### Crystals of four elements: effective electron mass, effective hole mass and band gap

I ran TPSS calculations in Quantum ESPRESSO 7.5 for 10 crystals of four elements. The table gives their effective electron mass, effective hole mass and band gap. The geometries come from an earlier relaxation with r2SCAN. That is not the method behind the values here. Unlike the other columns, the mean atomic mass is fixed by the formula.

```
crystal	structure	electron mass (mₑ)	mean atomic mass (u)	hole mass (mₑ)	band gap (eV)
ZnCd2HgS4	P3m1	0.1	77.38	0.31	0.81
TaNbV2O10	Pm	0.8	38.27	2.05	0.82
K2LiVS4	Fddd	1.8	33.04	2.00	1.72
LaScAl2O6	P4/mmm	0.7	33.38	0.84	2.18
SrHfAl2O6	P4/mmm	0.6	41.61	1.77	2.30
Mg3Zn3Cd2S8	Cmm2	0.2	46.90	0.54	2.39
Ba2ZrTiO6	P4/mmm	0.6	50.97	1.31	2.48
Li5PS4Cl2	Amm2	1.2	22.07	1.45	2.98
Ba3AlPO7	P6_3mc	0.5	48.49	1.37	3.84
SrCaC2O6	Pmc2_1	2.7	24.77	3.98	5.16
```

SrCaC2O6 has the largest effective electron mass in the table, at 2.7 mₑ. ZnCd2HgS4 has the smallest, at 0.1 mₑ. Crystals with a higher mean atomic mass mostly have a smaller effective electron mass. It is a tendency, not a strict rule.

Ba2ZrTiO6 and Mg3Zn3Cd2S8 go against this. Ba2ZrTiO6 has the higher mean atomic mass, 50.97 u against 46.90 u. Yet its effective electron mass is larger, 0.6 mₑ against 0.2 mₑ. With 33.04 u and 33.38 u, K2LiVS4 and LaScAl2O6 are close in mean atomic mass. In effective electron mass they are not, at 1.8 mₑ against 0.7 mₑ.